Tabulated ionisation energy, electron affinity and band gap for sheets that contain hafnium

Each of the 11 sheets that contain hafnium in the table has been treated with optB88-vdW in CP2K, and the ionisation energy, electron affinity and band gap given there are the results of these calculations. Geometries were taken from an earlier relaxation with PBE+D3(BJ).

```
crystal	form	ionisation energy (eV)	electron affinity (eV)	band gap (eV)
Hf3SeS5	2 layers	6.3	5.35	0.979
ZrHf2S6	2 layers	6.8	5.63	1.124
HfBrN	3 layers	6.5	4.16	2.293
ZrHfS4	3 layers	6.7	5.69	1.050
ZrHf3N4Cl4	2 layers	6.9	4.77	2.158
HfTiS4	2 layers	6.4	6.01	0.360
ZrHf3Se8	single layer	5.8	5.24	0.535
Hf2Se3S	2 layers	5.9	5.27	0.635
ZrHfSn2S8	single layer	6.8	5.51	1.328
ZrHfN2Cl2	single layer	7.0	4.85	2.114
HfSn2Se6	single layer	6.1	5.80	0.339
```

Within this set, ZrHfN2Cl2 shows the highest ionisation energy and ZrHf3Se8 the lowest. The table shows a general tendency for the band gap to rise with the ionisation energy, even if individual crystals depart from it. The tendency is not without exceptions. Thus ZrHf2S6 has a higher ionisation energy than HfBrN (6.8 eV against 6.5 eV), yet its band gap is smaller: 1.124 eV compared with 2.293 eV. In the case of HfTiS4 and Hf2Se3S, the trend fails as well. With 6.4 eV, the ionisation energy of HfTiS4 is higher than that of Hf2Se3S (5.9 eV), whereas the band gap of HfTiS4, at 0.360 eV, is smaller than the 0.635 eV of Hf2Se3S. A mean ionisation energy of 6.0 eV holds for the 4 crystals that contain selenium, and one of 6.7 eV for all other entries.